Calculations with LDA, carried out in Elk 10.4.9, provided the minimum direct gaps of the 8 crystals that contain magnesium given in the table. The structures used here were obtained from a previous relaxation with PBE. Mean atomic masses were obtained from the chemical formulas rather than from the calculations.

| crystal | structure | minimum direct gap (eV) | mean atomic mass (u) |
|---|---|---|---|
| Ca3MgF8 | Cmmm | 6.19 | 25 |
| MgF2 | P4_2/mnm | 6.46 | 21 |
| MgZnTe2 | P3m1 | 1.02 | 86 |
| CsMgF3 | cubic perovskite | 6.38 | 43 |
| MgS | rock salt | 3.39 | 28 |
| MgCdTe2 | P3m1 | 1.01 | 98 |
| MgF2 | fluorite | 6.54 | 21 |
| MgHgTeSe | Pmm2 | 0.21 | 108 |

The mean atomic masses and minimum direct gaps in the table are broadly anticorrelated: crystals with a higher mean atomic mass mostly show a smaller minimum direct gap. Counter to this tendency, the minimum direct gap of CsMgF3 (6.38 eV) is larger than that of Ca3MgF8 (6.19 eV), even though the mean atomic mass of CsMgF3 is higher (43 u vs 25 u).

The minimum direct gap is largest for MgF2 (fluorite) (6.54 eV) and smallest for MgHgTeSe (0.21 eV). Averaged over the 3 crystals that contain tellurium, the minimum direct gap is 0.75 eV. For the other crystals, the average is 5.79 eV.